For 6 crystals that contain hydrogen I computed effective electron mass, formation energy, density and minimum direct gap at the optB88-vdW level in SIESTA. The table gives the values.

| crystal | structure | electron mass (mₑ) | formation energy (eV/atom) | density (g/cm³) | minimum direct gap (eV) |
|---|---|---|---|---|---|
| MgCdHF3 | Cmcm | 0.99 | -2.45 | 4.3 | 4.7 |
| MgHgHF3 | Cmcm | 0.70 | -2.25 | 6.0 | 3.5 |
| LiInH2F2 | R3m | 0.56 | -1.37 | 3.9 | 2.7 |
| LiH2N | P4_2/ncm | 0.51 | -0.64 | 1.3 | 3.4 |
| KH2N | P4_2/ncm | 0.40 | -0.55 | 1.9 | 2.6 |
| NaH2N | P4_2/ncm | 0.38 | -0.52 | 1.7 | 2.4 |

The highest formation energy in the table belongs to NaH2N (-0.52 eV/atom), the lowest to MgCdHF3 (-2.45 eV/atom). The order by effective electron mass is the exact reverse of the order by formation energy, without exception. I separated the 3 crystals that contain fluorine from the rest. Their mean formation energy is -2.02 eV/atom, that of the rest -0.57 eV/atom.